**Young's modulus, elastic constant C44 and minimum optical phonon frequency for a set of crystals of space group P-62m**

Calculations with SevenNet-0 in SevenNet 0.13.0 give the Young's modulus, elastic constant C44 and minimum optical phonon frequency for each of the 9 crystals of space group P-62m in the table.

```
crystal    Young's modulus (GPa)  C44 (GPa)  min. optical phonon at Γ (cm⁻¹)
TaNbN2                     394.4     145.63                            119.3
Hf2P                       140.3      67.04                             52.1
TiMoSi                     130.6      58.09                            100.2
V10Si3Sn3                  130.5      45.68                             56.2
Ta3V7Ge6                   150.2      43.18                             63.3
Hf5Cd                       18.4      11.61                             41.3
ThCs2F6                     41.6      10.25                             29.5
Ag6Si2B                     15.7       7.95                             17.4
K5NaTe3                     19.4       4.55                             28.3
```

The Young's modulus ranges from 15.7 GPa for Ag6Si2B to 394.4 GPa for TaNbN2. The minimum optical phonon frequency mostly follows the Young's modulus: crystals with a higher Young's modulus generally show a higher minimum optical phonon frequency.

Not every pair follows the tendency. Hf2P has the higher Young's modulus (140.3 GPa, compared with 130.6 GPa for TiMoSi), yet its minimum optical phonon frequency is lower (52.1 cm⁻¹, compared with 100.2 cm⁻¹). TiMoSi and V10Si3Sn3 have nearly the same Young's modulus (130.6 GPa and 130.5 GPa), but clearly different values of minimum optical phonon frequency: 100.2 cm⁻¹ and 56.2 cm⁻¹.